Lattice parameter a and density of states near the Fermi level of crystals of the Cu3Au type, a worked exercise

The lattice parameter a and density of states near the Fermi level of 8 crystals of the Cu3Au type appear in the table that follows. They come from calculations with PBE, carried out in Quantum ESPRESSO. The mean atomic mass is not a result of the calculations. It follows directly from the chemical formula.

```
crystal   a (Å)  mean atomic mass (u)  DOS within 0.2 eV of the Fermi level (states/eV per atom)
FeCo3    3.5470                  58.2                                                        1.0
MnNi3    3.5660                  57.8                                                        1.0
NiCu3    3.5930                  62.3                                                        0.6
MnPd3    3.9230                  93.5                                                        1.0
MnPt3    3.9230                 160.0                                                        0.8
LuAl3    4.1931                  64.0                                                        0.4
Cd3Pd    4.2494                 110.9                                                        0.3
AgAs3    4.2717                  83.2                                                        0.6
```

As a general tendency, where the density of states near the Fermi level is higher, the lattice parameter a is smaller. Compare MnPd3 with NiCu3. The density of states near the Fermi level of MnPd3 is higher (1.0 states/eV per atom against 0.6 states/eV per atom), while its lattice parameter a is larger (3.9230 Å against 3.5930 Å). At one end of the range of lattice parameters a stands AgAs3, with 4.2717 Å. At the other end is FeCo3, with 3.5470 Å.